# Values of effective hole mass, band gap and effective electron mass for crystals that contain indium

The table lists effective hole mass, band gap and effective electron mass for 7 crystals that contain indium. All values were calculated with LAK in VASP 6.6.1. Relaxation of the structures was done separately, with PBE.

| crystal | hole mass (mₑ) | band gap (eV) | electron mass (mₑ) |
|---|---|---|---|
| VInO4 (Cmmm) | 1.96 | 1.0 | 0.982 |
| AlInO3 (R3c) | 2.83 | 3.2 | 0.309 |
| AlInO3 (R-3c) | 1.98 | 2.9 | 0.301 |
| CaIn2AsP (P6_3mc) | 0.18 | 0.8 | 0.248 |
| Al4In4P7N (Cm) | 0.34 | 0.5 | 0.212 |
| AlIn5P6 (P-4m2) | 0.25 | 1.7 | 0.131 |
| AlGaIn3As5 (Cm) | 0.13 | 0.8 | 0.055 |

Crystals with a larger effective hole mass mostly have a larger band gap as well. The rule has exceptions. The tendency fails for Al4In4P7N and CaIn2AsP. The effective hole mass is 0.34 mₑ for Al4In4P7N and 0.18 mₑ for CaIn2AsP. The band gap is 0.5 eV for Al4In4P7N and 0.8 eV for CaIn2AsP, so that of Al4In4P7N is smaller. For VInO4 the effective hole mass is 1.96 mₑ, close to the 1.98 mₑ of AlInO3 (R-3c). The band gap of VInO4, 1.0 eV, differs clearly from the 2.9 eV of AlInO3 (R-3c). Calculations of this kind do not show whether all of these crystals can be made. Some of them exist only on paper.